Values of effective electron masses were computed with rSCAN in VASP for 19 crystals that contain oxygen. They are listed below. The crystal structures had been relaxed with PBE before these calculations. The column of mean atomic mass is derived from the formula of each crystal rather than calculated.

```
crystal	structure	electron mass (mₑ)	mean atomic mass (u)
ZrTiSn2O6	Amm2	0.33	47
Ba3HfTi2O9	Amm2	0.94	55
GaBi3O6	R3	1.30	79
LaTi2TaO8	I-4m2	1.14	45
HfTiO4	I-4m2	0.87	48
TiSiO4	F-43m	4.18	23
Mg3ZnO4	Imm2	0.33	25
Ba3HfTi2O9	P4/mmm	0.72	55
Ge2Bi2O7	Fd-3m	0.57	61
BaSr2Ti2SnO9	P3m1	1.35	45
ZrHf2SnO8	Pmm2	0.47	58
La2CrAlO6	R-3	1.69	45
BaSrTiSnO6	Pmmm	0.39	49
ZnCdSiGeO6	R3	0.26	37
TaSbO5	I4mm	0.94	55
Mg2ZrTiO6	Amm2	0.52	28
Ca2ZrPbO6	P4/mmm	0.32	47
AlInO3	Cm	0.29	38
NaLiTa2O6	R3	0.91	49
```

TiSiO4 has the largest effective electron mass (4.18 mₑ) and ZnCdSiGeO6 the smallest (0.26 mₑ). A clear trend of the mean atomic mass with the effective electron mass is not found for these crystals.